The table lists electron affinity, ionisation energy and band gap for 15 films that contain magnesium, calculated with PBE in GPAW. Structures: relaxed with PBEsol prior to the calculations reported here.

| crystal | crystal structure | film | electron affinity (eV) | ionisation energy (eV) | band gap (eV) |
|---|---|---|---|---|---|
| Mg5Si5Sb2As8(11-20) | – | 10 Å, Sb at the surface | 4.212 | 4.53 | 0.317 |
| Mg2Ge(111) | – | 11 Å, Mg at the surface | 2.786 | 3.24 | 0.454 |
| KMgAs(11-20) | P6_3mc | 8.9 Å | 1.925 | 2.50 | 0.571 |
| Mg3P2(11-20) | P-3m1 | 8.3 Å | 3.394 | 4.35 | 0.954 |
| MgZnO2(001) | – | 8 Å, Zn at the surface | 3.601 | 4.98 | 1.379 |
| Sr2MgH6(10-10) | P-3m1 | 18.7 Å | 1.136 | 2.79 | 1.657 |
| MgHfTiO5(001) | C2/m | 10.1 Å | 3.989 | 5.69 | 1.702 |
| MgSnO2(010) | P2_1/m | 3.5 Å | 2.976 | 4.69 | 1.710 |
| MgCd3Se2S2(010) | Cm | 10.5 Å | 4.143 | 5.91 | 1.764 |
| MgO(110) | rock salt | 7.4 Å | 2.639 | 4.60 | 1.957 |
| CaMgS2(11-20) | R-3m | 7.7 Å | 2.509 | 4.81 | 2.303 |
| MgZnS2(11-20) | R3m | 5.8 Å | 3.220 | 6.06 | 2.838 |
| Mg2Zn2Te3S(010) | Cm | 4.3 Å | 2.798 | 5.80 | 3.000 |
| MgBeO2(11-20) | P3m1 | 13.5 Å | 1.734 | 5.18 | 3.442 |
| MgF2(110) | rutile | 9.8 Å | 2.804 | 8.75 | 5.943 |

- The table shows a tendency for the band gap to be larger in crystals whose ionisation energy is higher.
- An exception is Mg5Si5Sb2As8(11-20): its ionisation energy is higher than that of Sr2MgH6(10-10) (4.53 eV against 2.79 eV), but its band gap is smaller (0.317 eV against 1.657 eV).
- Likewise, MgZnO2(001) has a higher ionisation energy than MgO(110) (4.98 eV and 4.60 eV), but a smaller band gap (1.379 eV and 1.957 eV).
- The highest ionisation energy in the table belongs to MgF2(110) (8.75 eV), the lowest ionisation energy to KMgAs(11-20) (2.50 eV).